**Density and mean nearest-neighbour distance in crystals that contain gallium**

I calculated the density and mean nearest-neighbour distance of 9 crystals that contain gallium with PET-OMat-S+D3(BJ), using UPET 0.3.1, and the table lists the results. The mean atomic mass in the table is not a result of the calculations. It follows directly from the formula.

```
crystal        structure  density (g/cm³)  mean atomic mass (u)  mean nearest-neighbour distance (Å)
GaN             wurtzite             6.04                  41.9                                1.954
Ga3In2N5             R3m             6.41                  50.9                                1.987
AlGaIn2AsN3         Amm2             5.75                  55.4                                2.072
LiGaS2            Pmn2_1             2.98                  35.2                                2.242
Al2GaAsP2          I-4m2             3.43                  43.4                                2.379
Ga5SbAsP3             P1             4.78                  63.8                                2.398
Ga3InAs4              Cm             5.32                  78.0                                2.483
Al4GaInSb2As4         Cm             4.52                  69.6                                2.503
GaIn2Sb3              Cc             5.60                 110.8                                2.715
```

A larger mean nearest-neighbour distance mostly goes with a higher mean atomic mass in this table. Compare LiGaS2 and Ga3In2N5. Although the mean nearest-neighbour distance of LiGaS2 (2.242 Å) is larger than that of Ga3In2N5 (1.987 Å), the mean atomic mass of LiGaS2 (35.2 u) is lower than that of Ga3In2N5 (50.9 u). Of the crystals listed, GaIn2Sb3 has the largest mean nearest-neighbour distance, 2.715 Å, and GaN the smallest, 1.954 Å.